# Crystals of space group P4/mmm that contain iridium: density of states near the Fermi level, longitudinal speed of sound and transverse speed of sound

Listed below are density of states near the Fermi level, longitudinal speed of sound and transverse speed of sound of 7 crystals of space group P4/mmm that contain iridium. Every value was calculated with PBE using VASP 6.6.1.

| crystal | DOS within 0.2 eV of the Fermi level (states/eV per atom) | longitudinal speed of sound (km/s) | transverse speed of sound (km/s) |
|---|---|---|---|
| TiAlIr2 | 0.400 | 5.3 | 2.8 |
| AlCo2Ir | 0.934 | 5.3 | 2.8 |
| IrRu | 0.938 | 6.1 | 3.6 |
| MnIr | 0.996 | 5.7 | 3.4 |
| NiIr | 1.282 | 5.2 | 2.8 |
| PdIr | 1.295 | 4.9 | 2.6 |
| CuIr | 1.582 | 4.5 | 2.1 |

- Crystals with a higher density of states near the Fermi level mostly have a lower longitudinal speed of sound, though not without exceptions.
- IrRu runs against this: its density of states near the Fermi level is higher than that of TiAlIr2 (0.938 states/eV per atom against 0.400 states/eV per atom), yet its longitudinal speed of sound, 6.1 km/s, is higher than the 5.3 km/s of TiAlIr2.
- With 1.582 states/eV per atom, CuIr has the highest density of states near the Fermi level in the table, while TiAlIr2 has the lowest, 0.400 states/eV per atom.